### Formation energy, elastic constant C44, elastic constant C11 and elastic constant C13 of crystals of space group P-3m1 that contain nitrogen

In the table below, 12 crystals of space group P-3m1 that contain nitrogen are listed together with their formation energy, elastic constant C44, elastic constant C11 and elastic constant C13, which were calculated with MACE-MPA-0 using MACE.

| crystal | formation energy (eV/atom) | C44 (GPa) | C11 (GPa) | C13 (GPa) |
|---|---|---|---|---|
| WMoN2 | −0.312 | 211.16 | 727.0 | 243 |
| Ti3C2N | −1.196 | 210.63 | 549.6 | 157 |
| Hf3C2N | −1.347 | 191.05 | 544.0 | 143 |
| Zr3C2N | −1.211 | 188.58 | 508.4 | 146 |
| HfTi2CN2 | −1.519 | 185.49 | 503.9 | 154 |
| ZrHf3Nb2N6 | −1.546 | 153.09 | 426.3 | 217 |
| Hf3Nb2SiN6 | −1.173 | 122.59 | 332.5 | 202 |
| HfMo2CN2 | −0.744 | 78.34 | 414.3 | 193 |
| Zr3HfCr2N6 | −1.003 | 78.11 | 357.6 | 130 |
| ScIn2N3 | −0.467 | 77.75 | 311.1 | 78 |
| Hf2CN4 | −1.178 | 25.64 | 222.6 | 105 |
| Li6NCl3 | −1.307 | 16.79 | 76.6 | 10 |

- Of the crystals listed, WMoN2 has the highest formation energy, at −0.312 eV/atom, and ZrHf3Nb2N6 the lowest, at −1.546 eV/atom.
- No clear relation between the formation energy and the elastic constant C44 is seen in this table.
- Although the formation energy of Ti3C2N (−1.196 eV/atom) is close to that of Hf3Nb2SiN6 (−1.173 eV/atom), their elastic constant C44 differs clearly: 210.63 GPa against 122.59 GPa.
- Along Ti3C2N −1.196 eV/atom, Zr3C2N −1.211 eV/atom, Hf3C2N −1.347 eV/atom, where only one element moves down its group, each step is accompanied by a fall in the formation energy.